Collected here are the band gap, electron affinity and ionisation energy of 9 films that contain aluminium, as obtained from HSE06@PBE calculations in GPAW. Before these calculations, all structures were relaxed with PBE.

| crystal | crystal structure | film | band gap (eV) | electron affinity (eV) | ionisation energy (eV) |
|---|---|---|---|---|---|
| LiAlO2(001) | P4_12_12 | 6.3 Å | 5.5 | 2.2 | 7.7 |
| AlBN2(11-20) | R3m | 8.6 Å | 3.8 | 2.2 | 6.0 |
| AlH3(11-20) | R-3c | 6.7 Å | 3.3 | 3.9 | 7.2 |
| Al4N3F3(100) | C2 | 12.3 Å | 2.8 | 2.9 | 5.7 |
| Al2Ga2InAs5(010) | Cm | 4.1 Å | 2.4 | 3.4 | 5.8 |
| AlIn3P4(010) | Cm | 8.3 Å | 2.1 | 3.7 | 5.8 |
| Al5As4P(100) | Imm2 | 8.0 Å | 1.9 | 3.9 | 5.9 |
| Al2TeC(11-20) | R3m | 11.0 Å | 1.3 | 3.7 | 5.1 |
| AlGa2As3(100) | Imm2 | 6.1 Å | 0.9 | 4.6 | 5.5 |

LiAlO2(001) has the largest band gap in the table, 5.5 eV, and AlGa2As3(100) the smallest band gap, 0.9 eV. In most cases, a crystal with a larger band gap also has a higher ionisation energy. An exception to the tendency is found in Al4N3F3(100) and Al5As4P(100), where the band gap is larger for Al4N3F3(100) (2.8 eV versus 1.9 eV) while the ionisation energy of Al4N3F3(100) is lower (5.7 eV versus 5.9 eV). A mean band gap of 1.7 eV is found for the 3 crystals that contain arsenic, compared with 3.1 eV for the others.